Results for crystals that contain strontium: refractive index, density and maximum zone-centre phonon frequency without LO shift

The table below lists the refractive index, density and maximum zone-centre phonon frequency without LO shift of 17 crystals that contain strontium, as they were calculated with PBEsol in VASP 6.6.1.

```json
[
  {"crystal": "Sr2ScTaO6", "structure": "R-3", "long-wavelength refractive index": 2.18, "density (g/cm³)": 6.345, "max. phonon at Γ, no LO shift (cm⁻¹)": 827.8},
  {"crystal": "SrBiAsO6", "structure": "P312", "long-wavelength refractive index": 2.06, "density (g/cm³)": 6.042, "max. phonon at Γ, no LO shift (cm⁻¹)": 643.4},
  {"crystal": "SrCaF4", "structure": "R-3m", "long-wavelength refractive index": 1.52, "density (g/cm³)": 3.849, "max. phonon at Γ, no LO shift (cm⁻¹)": 324.2},
  {"crystal": "SrSnO3", "structure": "I4/mcm", "long-wavelength refractive index": 2.10, "density (g/cm³)": 6.367, "max. phonon at Γ, no LO shift (cm⁻¹)": 739.9},
  {"crystal": "SrCaNF", "structure": "R3m", "long-wavelength refractive index": 2.15, "density (g/cm³)": 3.969, "max. phonon at Γ, no LO shift (cm⁻¹)": 452.9},
  {"crystal": "SrF2", "structure": "P-62m", "long-wavelength refractive index": 1.57, "density (g/cm³)": 4.836, "max. phonon at Γ, no LO shift (cm⁻¹)": 387.5},
  {"crystal": "SrSnO3", "structure": "R-3", "long-wavelength refractive index": 1.97, "density (g/cm³)": 5.748, "max. phonon at Γ, no LO shift (cm⁻¹)": 594.2},
  {"crystal": "Ba2SrO3", "structure": "Cmcm", "long-wavelength refractive index": 2.12, "density (g/cm³)": 6.045, "max. phonon at Γ, no LO shift (cm⁻¹)": 443.5},
  {"crystal": "SrO", "structure": "P6_3/mmc", "long-wavelength refractive index": 1.85, "density (g/cm³)": 4.304, "max. phonon at Γ, no LO shift (cm⁻¹)": 320.7},
  {"crystal": "SrZrO3", "structure": "P4/mbm", "long-wavelength refractive index": 2.16, "density (g/cm³)": 5.464, "max. phonon at Γ, no LO shift (cm⁻¹)": 763.3},
  {"crystal": "Sr2ScNbO6", "structure": "Pmm2", "long-wavelength refractive index": 2.23, "density (g/cm³)": 5.133, "max. phonon at Γ, no LO shift (cm⁻¹)": 783.0},
  {"crystal": "BaSrTi2O6", "structure": "Imm2", "long-wavelength refractive index": 2.50, "density (g/cm³)": 5.607, "max. phonon at Γ, no LO shift (cm⁻¹)": 792.9},
  {"crystal": "Sr2ScTaO6", "structure": "P4/mmm", "long-wavelength refractive index": 2.21, "density (g/cm³)": 6.248, "max. phonon at Γ, no LO shift (cm⁻¹)": 800.6},
  {"crystal": "BaSrHf2O6", "structure": "Imm2", "long-wavelength refractive index": 2.14, "density (g/cm³)": 8.122, "max. phonon at Γ, no LO shift (cm⁻¹)": 815.9},
  {"crystal": "SrBr2", "structure": "fluorite", "long-wavelength refractive index": 1.85, "density (g/cm³)": 4.205, "max. phonon at Γ, no LO shift (cm⁻¹)": 112.8},
  {"crystal": "SrMgTi2O6", "structure": "P4mm", "long-wavelength refractive index": 2.24, "density (g/cm³)": 4.167, "max. phonon at Γ, no LO shift (cm⁻¹)": 798.1},
  {"crystal": "Sr2ZrHfO6", "structure": "Fm-3m", "long-wavelength refractive index": 2.13, "density (g/cm³)": 6.446, "max. phonon at Γ, no LO shift (cm⁻¹)": 863.0}
]
```

Among the crystals of the table, Sr2ZrHfO6 had the highest maximum zone-centre phonon frequency without LO shift, at 863.0 cm⁻¹, and SrBr2 the lowest, at 112.8 cm⁻¹. The refractive index and the maximum zone-centre phonon frequency without LO shift went largely together: a higher refractive index usually came with a higher maximum zone-centre phonon frequency without LO shift. This did not hold for Sr2ScNbO6 and Sr2ZrHfO6. The refractive index of Sr2ScNbO6 was higher (2.23 against 2.13), while its maximum zone-centre phonon frequency without LO shift was lower (783.0 cm⁻¹ against 863.0 cm⁻¹). Crystals that contain oxygen, of which there were 13, had a mean maximum zone-centre phonon frequency without LO shift of 706.6 cm⁻¹, compared with 319.3 cm⁻¹ for all others.